### Formation energy, volume per atom, minimum direct gap and effective hole mass of crystals of three elements

The table below gathers 11 crystals of three elements and gives their formation energy, volume per atom, minimum direct gap and effective hole mass, all calculated with PBEsol in VASP 6.6.1.

```
crystal   structure  formation energy (eV/atom)  volume per atom (Å³)  minimum direct gap (eV)  hole mass (mₑ)
WSn2O5         C2/m                       −1.73                  16.5                      2.6            1.77
Si3Ge3N8       P31c                       −0.74                  11.4                      3.6            1.39
LaScO3         R-3c                       −3.62                  13.1                      4.0            0.81
ZrMoO5           Pm                       −2.56                  13.5                      1.1            1.89
ScCoO3         R-3c                       −2.26                   9.2                      0.4            1.82
CaAg2S2       P-3m1                       −0.90                  19.8                      0.8            0.36
PbSe2O5      P2_1/c                       −1.00                  15.4                      3.0            1.46
Cd4HgTe5         Cm                       −0.33                  34.3                      0.3            0.08
LiBeSb       P4/nmm                       −0.22                  17.6                      0.8            0.22
Ga7As3P4        R3m                       −0.36                  21.2                      0.9            0.18
Rb3I2Br      P4/mmm                       −1.68                  38.9                      3.5            0.90
```

- As a rule, crystals with a larger volume per atom here have a smaller effective hole mass, though the pattern is not without exceptions.
- Not every crystal follows suit. Although WSn2O5 exceeds LaScO3 in volume per atom, with 16.5 Å³ against 13.1 Å³, its effective hole mass of 1.77 mₑ is larger than that of LaScO3, which is 0.81 mₑ.
- Another counterexample comes from Rb3I2Br and LiBeSb. Although Rb3I2Br has a larger volume per atom (38.9 Å³ versus 17.6 Å³), its effective hole mass is larger than that of LiBeSb, at 0.90 mₑ against 0.22 mₑ.
- The volume per atom spans a range from 9.2 Å³ for ScCoO3 up to 38.9 Å³ for Rb3I2Br.